**Band gap, density of states near the Fermi level and energy above the bulk of single layers that contain sulfur**

This table holds band gap, density of states near the Fermi level and energy above the bulk of 8 single layers that contain sulfur. Each value is a PBE+D3(BJ) result from Quantum ESPRESSO.

```
crystal      band gap (eV)  DOS within 0.2 eV of the Fermi level (states/eV per atom)  energy above the bulk (J/m²)
GaAuS2                0.00                                                       0.19                          0.46
Sn2TeSeS2             0.00                                                       0.20                          0.37
AuSbS2                0.00                                                       0.22                          0.60
ZnSiS3                0.00                                                       0.24                          0.45
ZnSiCS                0.00                                                       0.26                          0.51
Al2CuS4               0.00                                                       0.35                          0.80
SnTeS                 0.00                                                       0.41                          0.41
Sn2Pb2Se3S3           0.00                                                       0.57                          0.42
```

0.80 J/m² for Al2CuS4 is the highest energy above the bulk listed. The lowest is 0.37 J/m², for Sn2TeSeS2. In this table, density of states near the Fermi level and energy above the bulk show no clear relation.